Density, effective hole mass and mean nearest-neighbour distance of selected crystals that contain antimony

The table lists the density, effective hole mass and mean nearest-neighbour distance of 6 crystals that contain antimony, calculated with PBE in VASP 6.6.1. The mean atomic mass needs no calculation beyond the formula itself. Bear in mind that some of these crystals exist only on paper, and calculations like these cannot tell whether all of them can be made.

<table>
<tr><th>crystal</th><th>mean atomic mass (u)</th><th>density (g/cm³)</th><th>hole mass (mₑ)</th><th>mean nearest-neighbour distance (Å)</th></tr>
<tr><td>Al4Sb2AsP (Cm)</td><td>57.2</td><td>3.67</td><td>0.22</td><td>2.50</td></tr>
<tr><td>Al4GaSb5 (Cm)</td><td>78.6</td><td>4.32</td><td>0.13</td><td>2.70</td></tr>
<tr><td>B4SbAsP2 (Cm)</td><td>37.7</td><td>4.52</td><td>0.26</td><td>2.01</td></tr>
<tr><td>Ag6BiSbSe6 (R3)</td><td>103.7</td><td>6.68</td><td>0.47</td><td>2.62</td></tr>
<tr><td>Sb2O3 (P-3m1)</td><td>58.3</td><td>6.71</td><td>0.87</td><td>2.28</td></tr>
<tr><td>BiSbO4 (Cmmm)</td><td>65.8</td><td>7.41</td><td>0.71</td><td>2.07</td></tr>
</table>

Crystals with a larger mean nearest-neighbour distance mostly have a higher mean atomic mass as well. The tendency does not hold for Al4Sb2AsP and BiSbO4. Although Al4Sb2AsP has the larger mean nearest-neighbour distance of the two (2.50 Å, 2.07 Å), its mean atomic mass of 57.2 u is lower than the 65.8 u of BiSbO4.